# Effective electron masses of crystals of space group R3m

Listed below are 14 crystals of space group R3m together with their effective electron masses. The values come from r2SCAN+rVV10 calculations performed in VASP 6.6.1. Structural relaxation was carried out beforehand with r2SCAN, and the resulting structures were used without further change. Unlike the other columns, the mean atomic mass is obtained from the formula rather than from the calculations.

```
crystal     electron mass (mₑ)  mean atomic mass (u)
Ga7As6P                   0.07                 69.18
Zn3Cd2SeS4                0.16                 62.82
GaB4N5                    0.49                 18.30
Al2Ga3N5                  0.23                 33.32
TaCu3SeS3                 1.16                 68.34
FeSbO3                    2.71                 45.12
AlGa2In2P5                0.13                 55.09
GeSnSeS                   0.30                 75.59
AlB4N5                    0.48                 14.03
MgZnSe2                   0.15                 61.91
Ga3In2P5                  0.15                 59.37
TiSnPb2O6                 0.99                 67.70
SrZrO2                    1.01                 52.71
ZrTiPb2O6                 1.35                 64.95
```

The effective electron masses range from 0.07 mₑ for Ga7As6P to 2.71 mₑ for FeSbO3. No clear relation between the mean atomic mass and the effective electron mass is apparent in this table. Splitting the table by whether the crystals contain oxygen gives mean effective electron masses of 1.52 mₑ for those 4 and 0.33 mₑ for the rest. With mean atomic masses of 69.18 u and 68.34 u, Ga7As6P and TaCu3SeS3 are nearly alike in this respect, but their effective electron masses, 0.07 mₑ and 1.16 mₑ, are clearly apart.